**Computed substitution energy and change in volume per atom of selenium-doped crystals**

For 9 selenium-doped crystals I calculated the substitution energy and change in volume per atom with PBEsol, running the calculations in the unnamed plane-wave code. The results are in the table that follows.

\begin{tabular}{lrrrr}
\hline
crystal & crystal structure & defect & substitution energy (eV) & change in volume (\%) \\
\hline
NbO & Pm-3m & Se-doped, cell of 24 atoms & 6.0 & 5.046 \\
Ti2N & I4\_1/amd & Se-doped, cell of 30 atoms & 4.9 & 5.042 \\
Ti2AlN & P6\_3/mmc & Se-doped, cell of 32 atoms & 5.0 & 4.481 \\
Ca2Ta2O7 & Fd-3m & Se-doped, cell of 44 atoms & 5.8 & 3.417 \\
La3SnO3 & C2/m & Se-doped, cell of 28 atoms & 3.2 & 3.381 \\
ZnAl2O4 & spinel & Se-doped, cell of 56 atoms & 9.6 & 2.007 \\
MnHg2S3 & I-4m2 & Se-doped, cell of 24 atoms & 0.2 & 1.177 \\
TaCu3Te4 & P-43m & Se-doped, cell of 32 atoms & -0.5 & -0.780 \\
MgTe & R3m & Se-doped, cell of 42 atoms & -0.7 & -1.169 \\
\hline
\end{tabular}

A larger change in volume per atom usually goes with a higher substitution energy here. The tendency does not hold for Se-doped Ti2N and Se-doped ZnAl2O4. The change in volume per atom of Se-doped Ti2N is 5.042 % and that of Se-doped ZnAl2O4 is 2.007 %, but the substitution energy of Se-doped Ti2N, 4.9 eV, is lower than the 9.6 eV of Se-doped ZnAl2O4. Of all the crystals here, Se-doped ZnAl2O4 has the highest substitution energy (9.6 eV), while Se-doped MgTe has the lowest (-0.7 eV).

For these neutral defects, the energies refer to atoms exchanged with the pure elements.